The following values of band gap and ionisation energy for 8 sheets that contain zirconium are calculated, not measured. The calculations used optB86b-vdW as implemented in VASP. The crystal structures were relaxed beforehand with PBE+D3(BJ).

| crystal | form | band gap (eV) | ionisation energy (eV) |
|---|---|---|---|
| ZrHf2S6 | 2 layers | 1.1 | 6.5 |
| ZrHfS4 | 2 layers | 1.0 | 6.5 |
| Zr2HfS6 | 2 layers | 1.0 | 6.5 |
| ZrS2 | 3 layers | 0.9 | 6.5 |
| Zr2Se3S | single layer | 0.4 | 5.8 |
| ZrHfSe2S2 | 2 layers | 0.4 | 5.8 |
| ZrSe3 | single layer | 0.3 | 5.3 |
| ZrSnS4 | 2 layers | 0.2 | 6.7 |

The band gap is largest for ZrHf2S6, at 1.1 eV, and smallest for ZrSnS4, at 0.2 eV. The ionisation energy and the band gap do not appear to be related in any consistent way here. Averaged over the 3 crystals that contain selenium, the band gap is 0.4 eV, compared with 0.8 eV for the others.